**Density, band gap and mean nearest-neighbour distance calculated for crystals that contain sulfur**

The density, band gap and mean nearest-neighbour distance of 10 crystals that contain sulfur are listed in the table below. All values were calculated at the HSE06 level with VASP 6.6.1. It should be kept in mind that such calculations give no indication of whether every one of these crystals can be synthesized. Some are known only on paper.

```
crystal     structure  density (g/cm³)  band gap (eV)  mean nearest-neighbour distance (Å)
BaS         NiAs type             4.35          2.855                                3.189
In2SeS4          I4/m             4.12          2.746                                2.495
Mg4Te3S            Cm             3.48          2.697                                2.627
ZnIn2S4         P-42m             4.13          2.584                                2.395
ScInAu2S4      P222_1             5.72          2.324                                2.368
ScAuS2           R-3m             5.52          2.219                                2.365
NaAlHg2S4       I-42m             4.94          2.002                                2.392
CuAg3Sb4S8         Pm             5.07          1.756                                2.442
ZnHgS2            R3m             6.00          1.423                                2.402
Ga4CdSb4S         R3m             5.35          0.764                                2.579
```

The smallest band gap is obtained for Ga4CdSb4S, with 0.764 eV, and the largest for BaS, with 2.855 eV. On the whole, crystals with a larger band gap are found to have a lower density.

A deviation is observed for ScInAu2S4 compared with CuAg3Sb4S8. Its band gap is larger (2.324 eV against 1.756 eV), but its density (5.72 g/cm³) is higher than that of CuAg3Sb4S8 (5.07 g/cm³). Likewise, BaS has a larger band gap than Mg4Te3S (2.855 eV and 2.697 eV, respectively), yet the density of BaS is higher (4.35 g/cm³ compared with 3.48 g/cm³). The 3 crystals that contain indium have a mean band gap of 2.551 eV, compared with 1.959 eV for the others.